### Crystals of two elements: volume per atom, minimum direct gap and density

We calculated the volume per atom, minimum direct gap and density of 9 crystals of two elements with TPSS, using VASP 6.6.1, and collected the results in the table. Mean atomic masses were taken from the formulas, not from the calculations.

```
crystal	volume per atom (Å³)	mean atomic mass (u)	minimum direct gap (eV)	density (g/cm³)
BN (wurtzite)	6.0	12.4	8.466	3.45
SiO2 (Fd-3m)	17.2	20.0	5.764	1.93
AlP (zinc blende)	20.7	29.0	3.494	2.33
SrS (rock salt)	27.7	59.8	3.052	3.58
GeC (wurtzite)	11.9	42.3	2.987	5.91
YbSe (rock salt)	25.5	126.0	2.813	8.19
BaO (P6_3/mmc)	24.9	76.7	2.654	5.11
GaP (wurtzite)	20.6	50.3	1.426	4.06
PbTe (rock salt)	34.9	167.4	0.871	7.97
```

YbSe has the highest density, 8.19 g/cm³, and SiO2 the lowest, 1.93 g/cm³. As a rule, the higher the mean atomic mass, the higher the density, though not without exceptions. Not every pair follows this. For SrS and GeC the mean atomic mass is 59.8 u and 42.3 u, and the density is 3.58 g/cm³ and 5.91 g/cm³, so SrS has the higher mean atomic mass but the lower density. SrS is less dense than GeC even with heavier atoms, since each atom takes up more space: 27.7 Å³ for SrS and 11.9 Å³ for GeC.